Density, onset of strong absorption and formation energy for a set of crystals that contain scandium

For 9 crystals that contain scandium, the table gives density, onset of strong absorption and formation energy. The values come from r2SCAN calculations that I run in VASP 6.6.1. Unlike the other columns, the mean atomic mass follows directly from the formula.

```
crystal            density (g/cm³)  onset of absorption above 10 per μm (eV)  formation energy (eV/atom)  mean atomic mass (u)
ScAg2BiS4 (P2/m)             5.934                                     2.061                     -0.8399                    75
YScC3N6 (Cm)                 3.229                                     3.454                     -0.9255                    23
ScInAg2S4 (P2/m)             4.509                                     2.708                     -0.9606                    63
ScAgS2 (I-42d)               3.722                                     2.774                     -1.2984                    54
ScN (zinc blende)            3.361                                     3.019                     -1.8676                    29
Sc2In2As3F3 (C2)             4.549                                     1.578                     -1.8870                    60
Sc2In2N3F3 (C2)              5.104                                     3.138                     -1.9974                    42
LaScAl2O6 (P-3m1)            4.680                                     5.052                     -3.4168                    33
Sc2TaNbO8 (P2)               5.812                                     4.485                     -3.4610                    41
```

LaScAl2O6 has the highest onset of strong absorption in the table, 5.052 eV, and Sc2In2As3F3 the lowest, 1.578 eV. Crystals with a higher onset of strong absorption mostly have a lower mean atomic mass, though not without exception. Against this tendency, LaScAl2O6 has a higher onset of strong absorption than YScC3N6 (5.052 eV against 3.454 eV) and yet a higher mean atomic mass (33 u against 23 u). The crystals that contain indium (3 of them) have a mean onset of strong absorption of 2.475 eV, the others one of 3.474 eV.